## A table of longitudinal speeds of sound for crystals of space group I4_1md

The longitudinal speeds of sound given below for 13 crystals of space group I4_1md come from calculations with PBE in VASP 6.6.1. The mean atomic mass is not a result of the calculations but follows directly from the formula.

| crystal | longitudinal speed of sound (km/s) | mean atomic mass (u) |
|---|---|---|
| CaMgHN | 7.62 | 19.8 |
| B2TeS2 | 5.96 | 42.7 |
| NbN | 8.77 | 53.5 |
| YTaO4 | 6.22 | 55.6 |
| NbP | 7.16 | 61.9 |
| Ba2O3 | 3.97 | 64.5 |
| Ba2S3 | 3.47 | 74.2 |
| NbAs | 5.88 | 83.9 |
| TaN | 6.75 | 97.5 |
| TaSi | 4.75 | 104.5 |
| TaP | 5.73 | 106.0 |
| TaAs | 5.01 | 127.9 |
| Ba2Te3 | 2.58 | 131.5 |

On the whole, crystals with a higher longitudinal speed of sound tend to have a lower mean atomic mass, although the trend is not without exceptions. A counterexample is TaP, whose longitudinal speed of sound (5.73 km/s) is higher than that of Ba2S3 (3.47 km/s) but whose mean atomic mass (106.0 u) is higher than the value for Ba2S3 (74.2 u). The longitudinal speed of sound drops steadily along NbN 8.77 km/s, NbP 7.16 km/s, NbAs 5.88 km/s, as one element is replaced by the next heavier member of its group. Across the table, the longitudinal speed of sound ranges from 2.58 km/s for Ba2Te3 to 8.77 km/s for NbN.